Band gap and volume per atom of crystals of space group Cm

The band gap and volume per atom in this table were calculated for 11 crystals of space group Cm with r2SCAN+D4. The calculations were run in the unnamed plane-wave code.

```
crystal	band gap (eV)	volume per atom (Å³)
Cd3Hg3Te3Se2S	0.000	31.274
In4SbAs3	0.000	29.804
Al3Tl3TeSe5	1.182	29.104
AlGa2Tl3TeSe5	0.690	28.881
Al4SbAs3	1.558	24.188
Ga4SbAs3	0.518	23.904
Al6SbAs3P2	1.795	22.817
Al5Ga3As4P4	0.698	21.898
Zn2AlAgS3O	1.619	17.813
AlGaIn2O6	2.549	11.106
AlGa2InO6	2.998	10.945
```

Taken as a whole, the table shows a tendency for the volume per atom to be smaller in crystals whose band gap is larger. For Al3Tl3TeSe5 (band gap 1.182 eV, volume per atom 29.104 Å³) and Ga4SbAs3 (band gap 0.518 eV, volume per atom 23.904 Å³), the tendency fails: the larger band gap belongs to Al3Tl3TeSe5, yet its volume per atom is larger. Al4SbAs3 and Al5Ga3As4P4 form a further exception. The band gap of Al4SbAs3 is larger (1.558 eV versus 0.698 eV), while its volume per atom (24.188 Å³) is larger than that of Al5Ga3As4P4 (21.898 Å³). For Al4SbAs3 1.558 eV, Ga4SbAs3 0.518 eV, In4SbAs3 0.000 eV, where a single element moves down its group, the band gap falls from each crystal to the next. Among the 3 crystals that contain oxygen, the band gap averages 2.389 eV, while the others average 0.805 eV.